Runs in VASP 6.6.1 with PBEsol gave the mean nearest-neighbour distance and formation energy of the 15 crystals of space group C2/m listed in the table. The column for mean atomic mass came from the chemical formula alone, not from any calculation.

| crystal | mean nearest-neighbour distance (Å) | formation energy (eV/atom) | mean atomic mass (u) |
|---|---|---|---|
| Mg2ZnO3 | 2.0981 | -2.35 | 27.0 |
| Sc7AlN8 | 2.1906 | -1.96 | 28.4 |
| Ti2FeNi3O8 | 1.9343 | -1.74 | 32.5 |
| Sc2AlGaInN5 | 2.1556 | -1.06 | 37.1 |
| NbCuO3 | 1.8339 | -2.03 | 40.9 |
| Lu2AlGaO6 | 1.9698 | -3.08 | 54.3 |
| Zr3Hf2Ti2N7 | 2.1772 | -1.94 | 58.9 |
| SiGe3 | 2.4095 | 0.02 | 61.5 |
| Co2PtSnO4 | 1.9448 | -1.05 | 62.0 |
| ZrHfSi4 | 2.5574 | -0.71 | 63.7 |
| AlInSe3 | 2.5413 | -0.60 | 75.7 |
| HfTaN2 | 2.2273 | -1.35 | 96.9 |
| Ta6C5 | 2.1465 | -0.71 | 104.2 |
| Bi4SbIO4 | 2.4974 | -0.93 | 114.9 |
| Pb7Te6Se | 3.1625 | -0.39 | 163.9 |

Of the crystals in the table, Pb7Te6Se had the largest mean nearest-neighbour distance (3.1625 Å) and NbCuO3 the smallest mean nearest-neighbour distance (1.8339 Å). Crystals with a larger mean nearest-neighbour distance mostly had a higher formation energy as well. Sc7AlN8 and Co2PtSnO4 were one exception. Although Sc7AlN8 had the larger mean nearest-neighbour distance (2.1906 Å, against 1.9448 Å for Co2PtSnO4), its formation energy of -1.96 eV/atom was lower than the -1.05 eV/atom of Co2PtSnO4. Although the mean nearest-neighbour distance was almost equal for Lu2AlGaO6 and Co2PtSnO4 (1.9698 Å, 1.9448 Å), the formation energy was -3.08 eV/atom for Lu2AlGaO6 and -1.05 eV/atom for Co2PtSnO4.